**Surface energy, net spin moment per atom and work function for a set of films with (11-20) faces**

The 6 films with (11-20) faces in the table are listed with their surface energy, net spin moment per atom and work function. These were obtained from calculations with PBEsol in VASP.

| crystal | crystal structure | film | surface energy (J/m²) | net moment per atom (μB) | work function (eV) |
|---|---|---|---|---|---|
| NaCrS2(11-20) | R-3m | 3.5 Å | 0.6 | 0.75 | 3.9 |
| SrMn2As2(11-20) | P-3m1 | 5.9 Å | 0.8 | 1.10 | 3.2 |
| Ti2Al3Co3(11-20) | R3m | 4.1 Å | 1.7 | 0.50 | 3.9 |
| FePd(11-20) | R-3m | 4.0 Å | 2.0 | 1.69 | 4.6 |
| Mn2Co2SiGe(11-20) | P-6m2 | 4.0 Å | 2.1 | 1.20 | 4.7 |
| Co2Cu(11-20) | CdI2 type | 6.2 Å | 2.5 | 1.13 | 4.5 |

Highest value of surface energy: Co2Cu(11-20), 2.5 J/m². Lowest value: NaCrS2(11-20), 0.6 J/m². The surface energy and the work function tend to rise together. Compare SrMn2As2(11-20) with NaCrS2(11-20): the surface energy is 0.8 J/m² and 0.6 J/m², so SrMn2As2(11-20) has the higher surface energy. The work function of SrMn2As2(11-20) (3.2 eV) is nevertheless smaller than that of NaCrS2(11-20) (3.9 eV). Mean surface energy: 2.1 J/m² for the 3 crystals that contain cobalt, 1.1 J/m² for the rest.